## Results for single layers: electron affinity, ionisation energy and maximum atomic spin moment

The table lists the electron affinity, ionisation energy and maximum atomic spin moment of 7 single layers, as calculated at the r2SCAN level with VASP. Structural relaxation had been performed with PBEsol before the calculations reported here.

<table>
<tr><th>crystal</th><th>electron affinity (eV)</th><th>ionisation energy (eV)</th><th>max. spin moment of an atom (μB)</th></tr>
<tr><td>CrGeTe3</td><td>4.53</td><td>5.1</td><td>3.244</td></tr>
<tr><td>TiCrCl6</td><td>5.24</td><td>5.6</td><td>3.096</td></tr>
<tr><td>Na2ReI4Br2</td><td>4.89</td><td>6.5</td><td>2.518</td></tr>
<tr><td>Na2ReIBr5</td><td>4.88</td><td>6.7</td><td>2.518</td></tr>
<tr><td>NiCl2O8</td><td>5.63</td><td>8.7</td><td>1.703</td></tr>
<tr><td>TiBr3</td><td>5.04</td><td>5.2</td><td>0.870</td></tr>
<tr><td>CuF2</td><td>6.48</td><td>8.1</td><td>0.752</td></tr>
</table>

Where the electron affinity is larger, the maximum atomic spin moment is mostly smaller. TiCrCl6 goes against this: its electron affinity is larger than that of Na2ReI4Br2 (5.24 eV against 4.89 eV), yet its maximum atomic spin moment is larger (3.096 μB against 2.518 μB). The largest maximum atomic spin moment in the table is found for CrGeTe3 (3.244 μB), and the smallest for CuF2 (0.752 μB).